## Computed minimum direct gap, density and mean nearest-neighbour distance of selected crystals of space group Pmc2_1

Calculations with r2SCAN in VASP were carried out for 12 crystals of space group Pmc2_1, and the resulting minimum direct gap, density and mean nearest-neighbour distance are collected below.

```
crystal  minimum direct gap (eV)  density (g/cm³)  mean nearest-neighbour distance (Å)
ZnCdSe2                     1.35            5.429                                 2.51
Ga2PN                       0.59            4.964                                 2.07
GaAlSb2                     0.80            4.837                                 2.66
GaAlAs2                     1.48            4.485                                 2.45
AlGaPN                      0.70            3.896                                 2.04
AlBN2                       5.24            3.396                                 1.66
GaAlP2                      1.93            3.232                                 2.36
LiTeH                       2.51            3.189                                 2.05
MgAlNO                      3.91            3.050                                 1.88
CaF2                        7.39            3.049                                 2.27
TiSiO4                      4.22            2.141                                 1.68
LiHS                        4.01            1.422                                 1.72
```

The minimum direct gap and the density tend to move in opposite directions, a larger minimum direct gap usually being accompanied by a lower density. One departure from this is found for AlBN2 compared with MgAlNO. The minimum direct gap is larger for AlBN2 (5.24 eV against 3.91 eV), but the density is higher (3.396 g/cm³ against 3.050 g/cm³). With one element moved down its group and the rest kept, the density grows step by step (GaAlP2 3.232 g/cm³, GaAlAs2 4.485 g/cm³, GaAlSb2 4.837 g/cm³). Of the crystals listed, ZnCdSe2 has the highest density, at 5.429 g/cm³, and LiHS the lowest, at 1.422 g/cm³. Among the 5 crystals that contain gallium, the density averages 4.283 g/cm³, against 3.097 g/cm³ among the others.